Crystals of space group P4/mmm: calculated maximum zone-centre phonon frequency without LO shift, volume per atom and formation energy

Calculations with PET-OMat-S in UPET have given us the maximum zone-centre phonon frequency without LO shift, volume per atom and formation energy of 16 crystals of space group P4/mmm, which are set out in the table below.

```
crystal    max. phonon at Γ, no LO shift (cm⁻¹)  volume per atom (Å³)  formation energy (eV/atom)
GePb3Se4                                    154                  28.4                      -0.441
ZnGa2                                       198                  18.3                       0.036
TiNi                                        203                  13.6                      -0.357
NbInNi2                                     230                  15.5                      -0.126
Al2TeS                                      280                  21.8                      -0.248
AlNi                                        293                  12.0                      -0.655
PdMoSi2                                     300                  14.2                      -0.259
Al9CuAg2                                    309                  16.3                       0.021
Ti2CoPt                                     311                  14.6                      -0.589
AlRu2Mo3                                    338                  14.9                      -0.027
Al3NiCu2                                    347                  12.8                      -0.353
NbAl3Mo4                                    353                  15.9                      -0.044
BaTi2Sb2S                                   407                  24.8                      -0.933
Al4CuIr5                                    424                  13.6                      -0.744
Mg6Zn2GaN                                   646                  20.8                       0.053
CdRe6GeC2                                   815                  14.0                       0.536
```

We see no clear relation between the volume per atom and the maximum zone-centre phonon frequency without LO shift in this table. The maximum zone-centre phonon frequency without LO shift of PdMoSi2 and of CdRe6GeC2 differs clearly (300 cm⁻¹ and 815 cm⁻¹) even though their volume per atom is nearly identical (14.2 Å³ and 14.0 Å³).